# Calculated defect formation energy and density of states near the Fermi level of point defects in crystals that contain hafnium

The table below lists the defect formation energy and density of states near the Fermi level of 6 point defects in crystals that contain hafnium, all calculated with r2SCAN in the unnamed code.

```
crystal    crystal structure                                      defect  defect formation energy (eV)  DOS within 0.4 eV of the Fermi level (states/eV per atom)
HfN                NiAs type            C interstitial, cell of 37 atoms                           4.6                                                      0.233
Hf2Ti2C3N               R-3m                Hf vacancy, cell of 31 atoms                           8.5                                                      0.241
ZrHfN2                 P-6m2                Zr vacancy, cell of 47 atoms                           3.9                                                      0.246
Hf3TiN4                 C2/m  Hf vacancy (site 3 of 4), cell of 47 atoms                           2.1                                                      0.308
HfMo2            cubic Laves                Mo vacancy, cell of 23 atoms                           3.3                                                      0.746
ZrHfV4                 F-43m          Zr-on-V antisite, cell of 24 atoms                           0.5                                                      1.733
```

A higher defect formation energy and a lower density of states near the Fermi level tend to go together in these crystals, even if not every crystal fits the pattern. One exception is worth pointing out: the Hf vacancy in Hf2Ti2C3N has a higher defect formation energy than the C interstitial in HfN (8.5 eV against 4.6 eV), but its density of states near the Fermi level is higher, 0.241 states/eV per atom compared with 0.233 states/eV per atom. The defect formation energy ranges from 0.5 eV for the Zr-on-V antisite in ZrHfV4 up to 8.5 eV for the Hf vacancy in Hf2Ti2C3N.

The defects are taken as neutral. Their energies are given for atoms exchanged with the pure elements.